## Computed band gaps of selected crystals that contain aluminium

In the table, calculated values of the band gaps are given for 15 crystals that contain aluminium. The calculations were performed with PySCF at the PBE0 level. All structures had been relaxed previously, using PBE. The mean atomic mass was determined from the formula of each crystal, not from the calculations.

| crystal | structure | band gap (eV) | mean atomic mass (u) |
|---|---|---|---|
| AlInBi2 | P-4m2 | 0.0 | 139.9 |
| InAlSb2 | P-4m2 | 1.6 | 96.3 |
| AlGaInSb3 | P3m1 | 0.0 | 96.1 |
| Al2InSb3 | P3m1 | 1.8 | 89.0 |
| AlInSbP | Pmm2 | 1.4 | 73.6 |
| AlInSbP | R3m | 1.2 | 73.6 |
| AlBSb2 | P-4m2 | 1.3 | 70.3 |
| AlInAsP | Pmm2 | 2.3 | 61.9 |
| Al3GaSb2P2 | P-4m2 | 2.2 | 57.0 |
| Al2SbP | P-4m2 | 1.9 | 51.7 |
| Al4SbAs2P | Amm2 | 2.2 | 51.3 |
| InAlN2 | Pmn2_1 | 2.7 | 42.5 |
| Al3InN4 | P-43m | 4.3 | 31.5 |
| Al2PN | R3m | 0.9 | 24.7 |
| AlBN2 | P3m1 | 6.3 | 16.5 |

Where the band gap is larger, the mean atomic mass is mostly lower. Not every pair fits. For AlInAsP the band gap is 2.3 eV and the mean atomic mass is 61.9 u. For Al2PN they are 0.9 eV and 24.7 u. The mean atomic mass of AlInAsP is higher, although its band gap is larger.